The following table contains calculated values of the bulk modulus, volume per atom, formation energy and shear modulus for 6 crystals that contain calcium. The calculations were performed in SIESTA with PBE.

| crystal | bulk modulus (GPa) | volume per atom (Å³) | formation energy (eV/atom) | shear modulus (GPa) |
|---|---|---|---|---|
| Sr3Ca4La (Im-3m) | 18.88 | 43.5 | 0.03 | 10 |
| CaLiAlAg (F-43m) | 42.17 | 20.2 | -0.20 | 11 |
| SrCa4La3 (Im-3m) | 24.02 | 40.3 | 0.07 | 14 |
| CaCdPCl (Pmm2) | 46.44 | 23.8 | -1.13 | 25 |
| CaAuAs (P6_3/mmc) | 62.84 | 23.2 | -0.87 | 30 |
| CaZnO2 (P-6m2) | 108.88 | 14.3 | -2.12 | 37 |

At 0.07 eV/atom, the formation energy of SrCa4La3 is the highest in this set. That of CaZnO2, at -2.12 eV/atom, is the lowest. A tendency is apparent: where the bulk modulus is higher, the formation energy is usually lower. The tendency is not followed by SrCa4La3 and Sr3Ca4La. Here SrCa4La3 has the higher bulk modulus, 24.02 GPa compared with 18.88 GPa, while its formation energy of 0.07 eV/atom is higher than the value of 0.03 eV/atom for Sr3Ca4La.